Calculations with rSCAN in GPAW 26.7.0 gave band gaps for 12 crystals of space group Pm. The table collects the results. The crystal structures had been relaxed beforehand with rev-vdW-DF2. The mean atomic mass is not a calculated result. It follows from the formula.

| crystal | mean atomic mass (u) | band gap (eV) |
|---|---|---|
| Pb4Te2SeS | 149.38 | 0.6 |
| Re2W2Te7Se | 142.69 | 0.0 |
| Ge2Sn2Te3Se | 105.56 | 0.3 |
| Sn4Te2SeS | 105.13 | 0.5 |
| Ge3SnTe2Se2 | 93.72 | 0.0 |
| Sn4Se3S | 92.98 | 0.9 |
| Ge7SnTe3Se5 | 87.80 | 0.5 |
| Ge4Te2SeS | 82.09 | 0.4 |
| Ge7SnTe2Se5S | 81.83 | 0.7 |
| Ge3SnSe4 | 81.56 | 0.7 |
| Ge3SnSe3S | 75.70 | 0.8 |
| Ge4Se3S | 69.94 | 1.0 |

A higher mean atomic mass mostly goes with a smaller band gap. This is a tendency, not a strict rule. One exception is Pb4Te2SeS. Its mean atomic mass of 149.38 u exceeds the 93.72 u of Ge3SnTe2Se2. Its band gap, 0.6 eV, is nevertheless larger than the 0.0 eV of Ge3SnTe2Se2. Another departure from the tendency involves Sn4Se3S and Ge7SnTe2Se5S. Of the two, Sn4Se3S has the higher mean atomic mass (92.98 u versus 81.83 u). Its band gap is larger, however, with 0.9 eV versus 0.7 eV for Ge7SnTe2Se5S. One element moves down its group in Ge4Te2SeS 0.4 eV, Sn4Te2SeS 0.5 eV, Pb4Te2SeS 0.6 eV. The band gap climbs at every step.